## Density, maximum atomic spin moment, volume per atom and formation energy of crystals of space group P4mm

Values for density, maximum atomic spin moment, volume per atom and formation energy of 6 crystals of space group P4mm come from LDA calculations run in VASP 6.6.1. LDA tends to underestimate volumes slightly, so the densities here are likely slightly high.

```
crystal    density (g/cm³)  max. spin moment of an atom (μB)  volume per atom (Å³)  formation energy (eV/atom)
Fe3Ni3Pt2            13.08                              2.57                11.644                       -0.08
TiFeCoRe             11.83                              1.22                12.241                       -0.09
TiFeRhRe             12.42                              1.11                13.133                       -0.11
TiFeIrRe             15.09                              0.96                13.261                       -0.15
Co3Pd3Sb2            11.19                              0.83                13.717                       -0.16
Co3Ni3Sb2            10.35                              0.29                11.958                       -0.11
```

Where the formation energy is higher, the maximum atomic spin moment is mostly larger as well. Co3Ni3Sb2 and TiFeIrRe go against this: Co3Ni3Sb2 has the higher formation energy (-0.11 eV/atom vs -0.15 eV/atom), yet its maximum atomic spin moment is smaller (0.29 μB vs 0.96 μB).